Here are the elastic constant C13, longitudinal speed of sound and Poisson's ratio I calculated for 9 crystals that contain potassium, using PBEsol as implemented in VASP.

| crystal | structure | C13 (GPa) | longitudinal speed of sound (km/s) | Poisson's ratio |
|---|---|---|---|---|
| Rb2KTaNb2O9 | P3m1 | 61 | 5.4 | 0.3664 |
| KAu3Se2 | P-3m1 | 13 | 1.9 | 0.3105 |
| K3TaO8 | I-42m | 16 | 3.8 | 0.3023 |
| KNa2AsO4 | I-42m | 34 | 4.8 | 0.2958 |
| KMnCuS2 | I-4m2 | 20 | 4.2 | 0.2861 |
| K2Na3Cl5 | I4/mmm | 8 | 4.2 | 0.2659 |
| KLaSn2O6 | P4/mmm | 93 | 6.6 | 0.2645 |
| KNaAl2Te4 | I422 | 10 | 3.1 | 0.2568 |
| KTaO2 | P6_3/mmc | 61 | 5.9 | 0.2362 |

The elastic constant C13 follows the longitudinal speed of sound fairly well, in the sense that crystals whose longitudinal speed of sound is higher mostly have a higher elastic constant C13 too. Not every pair fits, though. K2Na3Cl5 has a longitudinal speed of sound of 4.2 km/s and KAu3Se2 one of 1.9 km/s, so K2Na3Cl5 is the one with the higher longitudinal speed of sound, and still its elastic constant C13 of 8 GPa is lower than the 13 GPa of KAu3Se2.

The 5 crystals that contain oxygen have a mean elastic constant C13 of 53 GPa, while the others average 13 GPa. Of all the crystals in the table, KLaSn2O6 has the highest elastic constant C13, at 93 GPa, while K2Na3Cl5 has the lowest, at 8 GPa.